Shown below are 11 crystals of space group P-6m2 that contain nitrogen with their elastic constant C12, elastic constant C33 and minimum optical phonon frequency. All values were calculated with PET-MAD-S 1.6 using UPET.

```
crystal,C12 (GPa),C33 (GPa),min. optical phonon at Γ (cm⁻¹)
Ta2MoN3,167,610.7,107
TaNb3N4,174,591.2,104
Nb3VC2N2,228,560.5,120
V2SiS2N2,134,374.3,125
La2TiS2N2,105,308.2,41
La2ZrS2N2,101,297.5,28
La2HfS2N2,99,280.6,28
Ga2CuGeN4,223,265.7,-64
Ga2CuSnN4,205,246.6,42
La2SnS2N2,69,226.2,24
Na2BrN,30,47.2,39
```

The minimum optical phonon frequency ranges from -64 cm⁻¹ for Ga2CuGeN4 to 125 cm⁻¹ for V2SiS2N2. There is a tendency for a higher minimum optical phonon frequency to go with a higher elastic constant C33. Ga2CuSnN4 and La2ZrS2N2 go against this tendency. The minimum optical phonon frequency of Ga2CuSnN4 is higher (42 cm⁻¹ against 28 cm⁻¹), while its elastic constant C33 is lower: 246.6 GPa against 297.5 GPa. A negative entry in the phonon table should be read as an imaginary frequency. Such a frequency means that this form of the structure is not stable. Not all of these crystals have necessarily been made. Such calculations cannot tell which can be, and some exist only on paper.